Summary of minimum direct gap, density, mean nearest-neighbour distance and effective electron mass for crystals of three elements

The table below lists the minimum direct gap, density, mean nearest-neighbour distance and effective electron mass of 12 crystals of three elements. All values were calculated with vdW-DF-C09 in SIESTA.

| crystal | structure | minimum direct gap (eV) | density (g/cm³) | mean nearest-neighbour distance (Å) | electron mass (mₑ) |
|---|---|---|---|---|---|
| KLiTe | P4/nmm | 2.6 | 3.29 | 3.0713 | 0.2 |
| Sn4Se3S | Pm | 0.6 | 5.96 | 2.7606 | 0.1 |
| HfPtSi | half-Heusler | 2.1 | 11.99 | 2.6237 | 1.0 |
| BiSeS | C2/m | 0.9 | 7.02 | 2.6025 | 0.2 |
| Ga2TeSe | P6_3mc | 0.3 | 5.19 | 2.5245 | 0.1 |
| Al4Se3S | P3m1 | 2.2 | 3.25 | 2.4400 | 0.8 |
| HfNF | half-Heusler | 4.1 | 10.39 | 2.2225 | 1.1 |
| MgSn3O4 | I4mm | 1.8 | 5.34 | 2.1074 | 0.3 |
| Sr2SiO4 | I4/mmm | 4.7 | 5.28 | 2.0296 | 0.5 |
| Ge5SnN8 | Pm | 1.2 | 5.36 | 1.8748 | 0.2 |
| SnSiO4 | Pmn2_1 | 1.6 | 5.76 | 1.8724 | 0.3 |
| Mg2SiO4 | spinel | 4.8 | 3.50 | 1.7968 | 0.4 |

The 4 crystals that contain tin have a mean effective electron mass of 0.2 mₑ. For the others, the mean is 0.5 mₑ. The minimum direct gap and the effective electron mass mostly move in the same direction. A crystal with a larger minimum direct gap usually also has a larger effective electron mass. Compare Mg2SiO4 and HfPtSi: the minimum direct gap is larger for Mg2SiO4 (4.8 eV as opposed to 2.1 eV), yet the effective electron mass of Mg2SiO4 is smaller, at 0.4 mₑ against 1.0 mₑ. In the comparison of KLiTe with MgSn3O4, the tendency is broken as well. The minimum direct gap is 2.6 eV for KLiTe and 1.8 eV for MgSn3O4, so KLiTe has the larger minimum direct gap. The effective electron mass of KLiTe is still smaller, with 0.2 mₑ against 0.3 mₑ.